# The outward shift of the neighbours, defect formation energy and gap between filled and empty levels of point defects in crystals that contain niobium

We calculate the outward shift of the neighbours, defect formation energy and gap between filled and empty levels of 8 point defects in crystals that contain niobium with r2SCAN, using VASP 6.6.1, and collect the values in the table below.

```
crystal   crystal structure                                             defect  mean outward shift of neighbours (Å)  defect formation energy (eV)  gap between filled and empty levels (eV)
Li7NbO6                  R3         Li vacancy (site 2 of 3), cell of 27 atoms                                  0.15                         4.049                                     0.338
TaNb3P4                  Cm  Ta-on-Nb antisite (site 2 of 3), cell of 24 atoms                                  0.00                         0.183                                     0.000
Ta3NbO10                 Pm         O vacancy (site 7 of 10), cell of 27 atoms                                  0.95                         6.055                                     0.640
Y2TaNbO8                 C2          Y vacancy (site 2 of 2), cell of 23 atoms                                  0.17                        15.857                                     0.219
Nb2AsP                   Cm          P vacancy (site 2 of 2), cell of 23 atoms                                  0.04                         4.657                                     0.000
KNbO3                   R3m                        O vacancy, cell of 34 atoms                                  0.24                         5.287                                     0.000
LiNbO3                  R3c                Nb-on-Li antisite, cell of 40 atoms                                  0.00                         2.817                                     0.000
YNbO4                  P2_1                       Nb vacancy, cell of 23 atoms                                  0.47                        15.047                                     1.819
```

The defect formation energy ranges from 0.183 eV for the Ta-on-Nb antisite in TaNb3P4 to 15.857 eV for the Y vacancy in Y2TaNbO8. Crystals with a higher defect formation energy tend to have a larger outward shift of the neighbours as well, though the relation is not strict. Compared with the O vacancy in Ta3NbO10, the Y vacancy in Y2TaNbO8 has a higher defect formation energy, 15.857 eV against 6.055 eV, but an outward shift of the neighbours that is smaller, 0.17 Å against 0.95 Å. Defect energies refer to neutral defects, with atoms exchanged with the pure elements.